# Table of gap between filled and empty levels and maximum atomic spin moment, point defects in crystals that contain gallium

The table lists gap between filled and empty levels and maximum atomic spin moment for 8 point defects in crystals that contain gallium. All values were calculated with HSE06@PBE in GPAW 26.7.0. The structures used here come from a relaxation with r2SCAN. That step came first.

| crystal | crystal structure | defect | gap between filled and empty levels (eV) | max. spin moment of an atom (μB) |
|---|---|---|---|---|
| AlGaTe2 | – | 20% Pb, sheet | 0.6 | 0.08 |
| Ga6Se5S | – | As-doped, sheet, cell of 36 atoms | 0.7 | 0.18 |
| Al2GaF9 | Cmmm | O-doped, cell of 24 atoms | 3.7 | 0.51 |
| ZnGa2S4 | I-4 | Sb-doped, cell of 35 atoms | 0.9 | 0.22 |
| Ga3AsN2 | Cmc2_1 | Ga vacancy (3-fold site), cell of 35 atoms | 0.5 | 0.14 |
| Al2GaInN4 | P-42m | In vacancy, cell of 31 atoms | 1.0 | 0.23 |
| GaInS2 | – | Cd-doped, sheet, cell of 36 atoms | 0.9 | 0.10 |
| Al2GaInO6 | R3 | Mo-doped, cell of 40 atoms | 1.7 | 2.35 |

O-doped Al2GaF9 has the largest gap between filled and empty levels in the table, 3.7 eV. The smallest gap between filled and empty levels belongs to the Ga vacancy in Ga3AsN2, with 0.5 eV. Crystals with a larger gap between filled and empty levels mostly have a larger maximum atomic spin moment as well. Cd-doped GaInS2 and As-doped Ga6Se5S break the trend. The gap between filled and empty levels is larger for Cd-doped GaInS2 (0.9 eV) than for As-doped Ga6Se5S (0.7 eV). The maximum atomic spin moment is smaller for Cd-doped GaInS2 (0.10 μB) than for As-doped Ga6Se5S (0.18 μB).